## Computed density and mean nearest-neighbour distance across crystals of space group C2

For 10 crystals of space group C2, the density and mean nearest-neighbour distance were calculated with PBE using CP2K, and the results are collected in the following table. The mean atomic mass in the table is not a result of the calculations but follows from the formula.

```
crystal,mean atomic mass (u),density (g/cm³),mean nearest-neighbour distance (Å)
Au4Br2N3Cl,103,8.15,2.17
HfWSi2Ge2,94,9.76,2.59
LaYTa2O8,60,7.50,1.97
MgCd5O6,57,5.79,2.14
ZrHfTi2Si6Ge2,57,5.93,2.63
Zn2Ge2AsP3,55,4.30,2.39
Al8Cu3Ir,50,5.44,2.52
HfSiSn2O8,48,3.81,1.82
ZrSiO4,31,2.13,1.71
Si2GeO6,25,3.12,1.65
```

With 2.63 Å, ZrHfTi2Si6Ge2 shows the largest mean nearest-neighbour distance of the set, whereas Si2GeO6, at 1.65 Å, shows the smallest mean nearest-neighbour distance. Where the density is higher, the mean nearest-neighbour distance is mostly larger too. An exception to the tendency is found in LaYTa2O8 and Zn2Ge2AsP3, where the density is higher for LaYTa2O8 (7.50 g/cm³ versus 4.30 g/cm³) while the mean nearest-neighbour distance of LaYTa2O8 is smaller (1.97 Å versus 2.39 Å).